### Density, band gap and mean nearest-neighbour distance of crystals that contain oxygen

The table listed the density, band gap and mean nearest-neighbour distance of 9 crystals that contain oxygen, calculated with PBEsol+D3 in SIESTA.

```
crystal            density (g/cm³)  band gap (eV)  mean nearest-neighbour distance (Å)
AlGaO3 (R-3)                  5.26           3.96                               1.8823
SiGe2SnO8 (P-1)               5.95           1.40                               1.8518
KBiO3 (R-3c)                  6.53           0.17                               2.2418
KSbO3 (R-3)                   4.45           2.55                               2.1432
KTlO2 (Fd-3m)                 4.06           0.00                               2.5694
KAlO2 (Fd-3m)                 2.54           2.96                               2.1301
KLaSn2O6 (P4/mmm)             6.26           1.06                               2.1952
BeO (P4_2/mnm)                2.93           7.09                               1.6108
AlIn2Cu3O6 (C2/m)             6.11           0.66                               1.9015
```

The table showed a tendency for crystals of larger mean nearest-neighbour distance to have a smaller band gap. Not every crystal followed this tendency. KSbO3, with a mean nearest-neighbour distance of 2.1432 Å, had a larger mean nearest-neighbour distance than AlIn2Cu3O6 (1.9015 Å), yet its band gap of 2.55 eV was larger than the 0.66 eV of AlIn2Cu3O6. With a mean nearest-neighbour distance of 1.8823 Å, AlGaO3 was close to AlIn2Cu3O6 (1.9015 Å), but its band gap of 3.96 eV differed clearly from the 0.66 eV of AlIn2Cu3O6.